The table below lists the maximum zone-centre phonon frequency without LO shift, elastic constant C33 and elastic constant C44 of 10 crystals of space group P3m1, calculated with PBEsol in the unnamed plane-wave code.

```
crystal     max. phonon at Γ, no LO shift (cm⁻¹)  C33 (GPa)  C44 (GPa)
YScGaN3                                    611.9        378         80
Ga6PN5                                     659.6        308         70
ScGa5N6                                    720.9        332         54
Al5GaP3N3                                  716.3        232         51
In3NiCu                                    213.0        213         48
MgZnHgO3                                   574.8        225         18
Zn2HgTe2Se                                 213.7         89         17
Mg2Zn2TeS3                                 387.5        106         16
Zn2Hg2TeS3                                 315.7        112         14
Hg4Te2SeS                                  232.1         76         12
```

Reading down the maximum zone-centre phonon frequency without LO shift column, the highest value is that of ScGa5N6, 720.9 cm⁻¹, and the lowest value is that of In3NiCu, 213.0 cm⁻¹. In general, the higher the elastic constant C33, the higher the maximum zone-centre phonon frequency without LO shift, although the trend is not strict.

The trend does not hold for every pair. YScGaN3 has the higher elastic constant C33 (378 GPa against 232 GPa), yet its maximum zone-centre phonon frequency without LO shift is lower than that of Al5GaP3N3 (611.9 cm⁻¹ against 716.3 cm⁻¹). Another counterexample follows from the values for In3NiCu and Mg2Zn2TeS3. The elastic constant C33 is 213 GPa for In3NiCu and 106 GPa for Mg2Zn2TeS3, and the maximum zone-centre phonon frequency without LO shift is 213.0 cm⁻¹ for In3NiCu and 387.5 cm⁻¹ for Mg2Zn2TeS3, so In3NiCu has the higher elastic constant C33 but its maximum zone-centre phonon frequency without LO shift is lower. The mean maximum zone-centre phonon frequency without LO shift is 677.2 cm⁻¹ over the 4 crystals that contain gallium and 322.8 cm⁻¹ over the rest. Calculations of this kind do not show whether all of these crystals can be made. Some of them exist only on paper.